## The formation energy, density and mean nearest-neighbour distance of crystals of four elements

For 14 crystals of four elements we tabulate the formation energy, density and mean nearest-neighbour distance. These are computed results, obtained with PBEsol using VASP. The mean atomic mass in the table is not a calculated result. It follows directly from the chemical formula.

| crystal | structure | formation energy (eV/atom) | mean atomic mass (u) | density (g/cm³) | mean nearest-neighbour distance (Å) |
|---|---|---|---|---|---|
| TiIr3Ru3Mo | P4mm | -0.33 | 127.96 | 15.17 | 2.679 |
| ZrCo6Pt4Si2 | P-6m2 | -0.29 | 98.56 | 12.58 | 2.491 |
| Ba2Ag2SeC | P-6m2 | -0.07 | 96.90 | 6.61 | 2.721 |
| ZrTa4WC6 | P3m1 | -0.58 | 89.24 | 13.36 | 2.215 |
| GaIn5As5P | P3m1 | -0.20 | 87.45 | 5.41 | 2.567 |
| BaHf2PbO6 | Pmm2 | -3.07 | 79.75 | 9.32 | 2.180 |
| Zr2Hf3CN4 | R3m | -1.81 | 78.60 | 11.15 | 2.257 |
| HfVSiC | P4/mmm | 0.15 | 67.38 | 8.08 | 2.301 |
| BaSrFe4P4 | Cmmm | -0.91 | 57.22 | 5.72 | 2.389 |
| Al2In2AsP3 | P3m1 | -0.33 | 56.43 | 3.99 | 2.450 |
| LaSc2BiO6 | P4/mmm | -2.80 | 53.38 | 6.78 | 2.177 |
| Nb4VAlN6 | P3m1 | -1.19 | 44.47 | 7.51 | 2.113 |
| Sc2AlInO6 | R3 | -2.98 | 32.77 | 4.95 | 1.977 |
| FeNiC2O6 | R-3 | -1.21 | 23.46 | 4.30 | 1.451 |

- Of the crystals listed, HfVSiC has the highest formation energy (0.15 eV/atom) and BaHf2PbO6 the lowest (-3.07 eV/atom).
- There is a tendency, rather than a strict rule, for a larger mean nearest-neighbour distance to accompany a higher formation energy.
- The trend does not hold for TiIr3Ru3Mo and HfVSiC. Although the mean nearest-neighbour distance of TiIr3Ru3Mo is larger (2.679 Å against 2.301 Å), its formation energy of -0.33 eV/atom is lower than the 0.15 eV/atom of HfVSiC.